**Shear modulus and bulk modulus across crystals of space group Amm2**

The table lists the shear modulus and bulk modulus of 11 crystals of space group Amm2. All values were calculated with EAM in LAMMPS 22 Jul 2025.

| crystal | shear modulus (GPa) | bulk modulus (GPa) |
|---|---|---|
| Ta2WMo3 | 105.6 | 250.8 |
| Ta3WMo2 | 95.2 | 234.8 |
| Fe3Ni5Pt8 | 55.6 | 212.8 |
| Fe3Ni5 | 53.5 | 138.8 |
| Co4NiPd3 | 52.6 | 175.4 |
| Fe3Ni5Pt4 | 52.4 | 190.3 |
| Fe3Co4Ni | 48.9 | 159.4 |
| CuAg6Pt7 | 48.6 | 150.1 |
| Fe2CoPd3 | 46.8 | 167.2 |
| Fe4CoNi2Pd | 41.1 | 139.8 |
| TiAl4Cu | 33.5 | 78.4 |

The bulk modulus mostly goes up with the shear modulus. Fe3Ni5 and Fe2CoPd3 go against this. Fe3Ni5 has the higher shear modulus (53.5 GPa against 46.8 GPa), yet its bulk modulus is lower (138.8 GPa against 167.2 GPa). Of all entries, Ta2WMo3 has the highest bulk modulus (250.8 GPa) and TiAl4Cu the lowest bulk modulus (78.4 GPa).